Crystals that contain gallium: formation energy, volume per atom and effective electron mass

This table gives calculated formation energy, volume per atom and effective electron mass for 13 crystals that contain gallium. The calculations used r2SCAN and were run in VASP 6.6.1. No calculation was needed for the mean atomic mass. It is fixed by each formula.

<table>
<tr><th>crystal</th><th>formation energy (eV/atom)</th><th>volume per atom (Å³)</th><th>electron mass (mₑ)</th><th>mean atomic mass (u)</th></tr>
<tr><td>ScAl2GaO6 (Pmma)</td><td>−3.043</td><td>9.34</td><td>0.5</td><td>26</td></tr>
<tr><td>Y2Sc4AlGaN8 (P1)</td><td>−1.704</td><td>11.79</td><td>0.3</td><td>35</td></tr>
<tr><td>GaAg2BiO4 (P-3m1)</td><td>−0.963</td><td>14.79</td><td>0.4</td><td>70</td></tr>
<tr><td>GaAlN2 (R-3m)</td><td>−0.842</td><td>8.82</td><td>0.3</td><td>31</td></tr>
<tr><td>Al2GaIn2N5 (I-4m2)</td><td>−0.790</td><td>12.52</td><td>0.2</td><td>42</td></tr>
<tr><td>NbGaPt (half-Heusler)</td><td>−0.731</td><td>18.24</td><td>0.2</td><td>119</td></tr>
<tr><td>Ga2AgAuS4 (I-4)</td><td>−0.545</td><td>21.29</td><td>0.1</td><td>72</td></tr>
<tr><td>YGaIn4N6 (P3)</td><td>−0.482</td><td>15.20</td><td>0.1</td><td>58</td></tr>
<tr><td>Ga2PN (Cm)</td><td>−0.408</td><td>15.43</td><td>0.1</td><td>46</td></tr>
<tr><td>Ga5In3N8 (P3m1)</td><td>−0.394</td><td>12.97</td><td>0.1</td><td>50</td></tr>
<tr><td>GaAlSb2 (P-4m2)</td><td>−0.240</td><td>29.23</td><td>0.1</td><td>85</td></tr>
<tr><td>Al2GaB2As5 (Imm2)</td><td>−0.211</td><td>18.94</td><td>0.3</td><td>52</td></tr>
<tr><td>GaB2SbAs2 (P3m1)</td><td>0.055</td><td>18.20</td><td>0.2</td><td>60</td></tr>
</table>

The largest volume per atom belongs to GaAlSb2 (29.23 Å³), the smallest volume per atom to GaAlN2 (8.82 Å³). Crystals with a larger volume per atom tend to have a higher mean atomic mass as well. Al2GaB2As5 and GaAg2BiO4 are an exception. Al2GaB2As5 has a larger volume per atom than GaAg2BiO4 (18.94 Å³ and 14.79 Å³), but a lower mean atomic mass (52 u and 70 u). NbGaPt and GaB2SbAs2 are almost level in volume per atom, at 18.24 Å³ and 18.20 Å³. In mean atomic mass they are well apart, at 119 u and 60 u. The 6 crystals that contain nitrogen have a mean volume per atom of 12.79 Å³, the rest one of 18.58 Å³.